The table covers 12 aluminium vacancies. Each row gives the maximum gap near the Fermi level and maximum atomic spin moment as calculated with PBE in GPAW.

| crystal | crystal structure | defect | max. gap near the Fermi level (eV) | max. spin moment of an atom (μB) |
|---|---|---|---|---|
| AlH3 | Fd-3m | Al vacancy, cell of 63 atoms | 2.050 | 0.03 |
| Al6SbAs5 | P3m1 | Al vacancy (site 4 of 6), cell of 35 atoms | 0.544 | 0.06 |
| Al5As4P | R3m | Al vacancy (site 4 of 5), cell of 29 atoms | 0.799 | 0.10 |
| Al2SiO5 | P-1 | Al vacancy (site 3 of 4), cell of 31 atoms | 4.891 | 0.31 |
| Al2O3 | C2/m | Al vacancy (6-fold site), cell of 29 atoms | 4.633 | 0.31 |
| NaAlSi2O6 | C2/c | Al vacancy, cell of 39 atoms | 5.153 | 0.31 |
| Zn2Al3InO8 | Cm | Al vacancy (site 1 of 3), cell of 27 atoms | 1.941 | 0.32 |
| Ca4Al6SO12 | I-43m | Al vacancy, cell of 45 atoms | 3.417 | 0.33 |
| AlF3 | Cmcm | Al vacancy (site 2 of 2), cell of 23 atoms | 6.609 | 0.38 |
| AlInO3 | C2/m | Al vacancy, cell of 29 atoms | 1.997 | 0.42 |
| AlNi2SbO6 | R3 | Al vacancy, cell of 39 atoms | 0.405 | 1.53 |
| CrAl3O6 | R3 | Al vacancy (site 3 of 3), cell of 39 atoms | 1.129 | 2.62 |

There is no clear trend between the maximum gap near the Fermi level and the maximum atomic spin moment here. The maximum gap near the Fermi level ranges from 0.405 eV for the Al vacancy in AlNi2SbO6 up to 6.609 eV for the Al vacancy in AlF3.